## Computed effective electron mass and band gap for a set of crystals that contain cadmium

Using GPAW 26.7.0 at the PW91 level, we have calculated the effective electron mass and band gap of 14 crystals that contain cadmium. The results are collected in the table below. Prior to these calculations, all structures were relaxed using PBEsol. The mean atomic mass requires no calculation, as it is fixed by the chemical formula.

```
crystal             mean atomic mass (u)  electron mass (mₑ)  band gap (eV)
Mg4ZnCdAs4 (Pm)                       57                 0.1            0.5
ZnCd2Te3 (Imm2)                      112                 0.1            0.8
Zn2Cd2Se3S (Fmm2)                     78                 0.1            0.9
Zn2Cd2SeS3 (Fmm2)                     66                 0.1            1.2
BeCd3Se2S2 (P3m1)                     71                 0.1            0.9
ZnCdGeO4 (Pmma)                       45                 0.2            0.8
Al2CdTe2Se2 (P1)                      83                 0.2            0.5
Al2CdTe2Se2 (Ama2)                    83                 0.2            0.6
MgCdO2 (R-3m)                         42                 0.2            1.5
Cd3PbTe2Se2 (Cm)                     120                 0.2            0.8
Al2CdS4 (I-4)                         42                 0.3            2.9
Sr3CdF8 (C2/m)                        44                 0.7            5.1
ZnCdC2O6 (R-3)                        30                 0.7            3.3
ZnCdC2O6 (R32)                        30                 0.8            3.2
```

The 6 crystals that contain selenium have a mean band gap of 0.8 eV, compared with 2.3 eV for the remainder. On the whole, the data show an inverse tendency, with a smaller band gap mostly found alongside a higher mean atomic mass. Comparing ZnCd2Te3 with Mg4ZnCdAs4 illustrates a departure from the trend. With a mean atomic mass of 112 u against 57 u, ZnCd2Te3 might be expected to follow the pattern, yet its band gap of 0.8 eV is larger than the 0.5 eV found for Mg4ZnCdAs4. A second counter-example is provided by Zn2Cd2Se3S and ZnCdGeO4, where Zn2Cd2Se3S has the higher mean atomic mass (78 u and 45 u, respectively) but its band gap is larger (0.9 eV and 0.8 eV, respectively).

Calculations of this kind do not establish whether all of these crystals can be synthesised, and some exist only on paper.